# Change in volume per atom and distance to the site's neighbours of lithium-doped crystals

In the table that follows, each of 6 lithium-doped crystals is listed with its change in volume per atom and distance to the site's neighbours, as calculated in the unnamed plane-wave code with r2SCAN.

```json
[
  {"crystal": "PbTiO3", "crystal structure": "P4mm", "defect": "Li-doped, cell of 30 atoms", "change in volume (%)": 0.2, "mean distance to neighbours (Å)": 2.1623},
  {"crystal": "ZnAg2I4", "crystal structure": "Pmn2_1", "defect": "Li-doped, cell of 28 atoms", "change in volume (%)": -1.0, "mean distance to neighbours (Å)": 2.7450},
  {"crystal": "Cu2ZnSnSe4", "crystal structure": "I-42m", "defect": "Li-doped, cell of 40 atoms", "change in volume (%)": 0.4, "mean distance to neighbours (Å)": 2.4945},
  {"crystal": "GeO2", "crystal structure": "rutile", "defect": "Li-doped, cell of 24 atoms", "change in volume (%)": 1.4, "mean distance to neighbours (Å)": 1.9680},
  {"crystal": "SiGe", "crystal structure": "zinc blende", "defect": "Li-doped, cell of 54 atoms", "change in volume (%)": 0.3, "mean distance to neighbours (Å)": 2.4735},
  {"crystal": "Sn", "crystal structure": "diamond", "defect": "Li-doped, cell of 32 atoms", "change in volume (%)": -1.0, "mean distance to neighbours (Å)": 2.6697}
]
```

The distance to the site's neighbours and the change in volume per atom tend to move in opposite directions: where the distance to the site's neighbours is larger, the change in volume per atom is usually smaller. A case that runs against it is Li-doped Cu2ZnSnSe4, whose distance to the site's neighbours of 2.4945 Å exceeds the 2.1623 Å of Li-doped PbTiO3, while its change in volume per atom of 0.4 % is larger than the value for Li-doped PbTiO3, 0.2 %.